The maximum zone-centre phonon frequency without LO shift, minimum direct gap and volume per atom tabulated here were calculated for 11 crystals that contain calcium. The calculations used r2SCAN and were run in the unnamed code.

| crystal | structure | max. phonon at Γ, no LO shift (cm⁻¹) | minimum direct gap (eV) | volume per atom (Å³) |
|---|---|---|---|---|
| CaF2 | Pnma | 426.4 | 8.73 | 12.268 |
| CaF2 | fluorite | 328.4 | 8.29 | 13.410 |
| CaF2 | Pnnm | 435.1 | 7.60 | 15.832 |
| CaF2 | rutile | 435.3 | 7.60 | 15.836 |
| CaSO4 | Cmcm | 1151.7 | 7.42 | 12.697 |
| CaMgC2O6 | R-3 | 1453.3 | 6.25 | 10.644 |
| CaZnC2O6 | R-3 | 1425.8 | 5.71 | 10.703 |
| CaCdC2O6 | R-3 | 1422.9 | 5.04 | 11.870 |
| BaCaTi2O6 | Pmm2 | 801.7 | 2.78 | 12.277 |
| CaTiO3 | I4/mcm | 843.2 | 2.75 | 11.181 |
| Ca2C | antifluorite | 268.6 | 0.41 | 20.413 |

Taken as a whole, the table suggests that a lower maximum zone-centre phonon frequency without LO shift usually accompanies a larger volume per atom. An exception is CaF2 (rutile) compared with CaF2 (Pnma): although the volume per atom of CaF2 (rutile) is larger (15.836 Å³ against 12.268 Å³), its maximum zone-centre phonon frequency without LO shift is higher (435.3 cm⁻¹ against 426.4 cm⁻¹). Of the crystals listed, CaMgC2O6 has the highest maximum zone-centre phonon frequency without LO shift, at 1453.3 cm⁻¹, and Ca2C the lowest maximum zone-centre phonon frequency without LO shift, at 268.6 cm⁻¹. Among the crystals that contain oxygen, 6 in all, the mean maximum zone-centre phonon frequency without LO shift comes to 1183.1 cm⁻¹, whereas the other entries give a mean of 378.8 cm⁻¹. Whether every one of these crystals can actually be made is not something these calculations show. Some are known only on paper.